You'll find 6 crystals of space group P-3m1 that contain tin listed below together with their basal-plane phonon-limited resistivity at 300 K, density and electron–phonon coupling constant, each calculated with r2SCAN using the unnamed code.

| crystal | basal-plane phonon-limited resistivity at 300 K (μΩ cm) | density (g/cm³) | electron–phonon coupling λ |
|---|---|---|---|
| NiAuSn2 | 9 | 10.5 | 0.4 |
| SrSi2Sn2 | 20 | 4.7 | 0.4 |
| Y3Mg2Sn | 58 | 4.5 | 0.2 |
| AuRhSn2 | 10 | 10.8 | 0.5 |
| CoAuSn2 | 8 | 10.6 | 0.3 |
| AuPdSn2 | 11 | 10.5 | 0.5 |

The density ranges from 4.5 g/cm³ for Y3Mg2Sn up to 10.8 g/cm³ for AuRhSn2. If you compare two crystals, the one with the higher basal-plane phonon-limited resistivity at 300 K usually has the lower density. The trend breaks down for AuRhSn2 and NiAuSn2. Although AuRhSn2 has the higher basal-plane phonon-limited resistivity at 300 K of the two (10 μΩ cm and 9 μΩ cm), its density is higher than that of NiAuSn2 (10.8 g/cm³ and 10.5 g/cm³).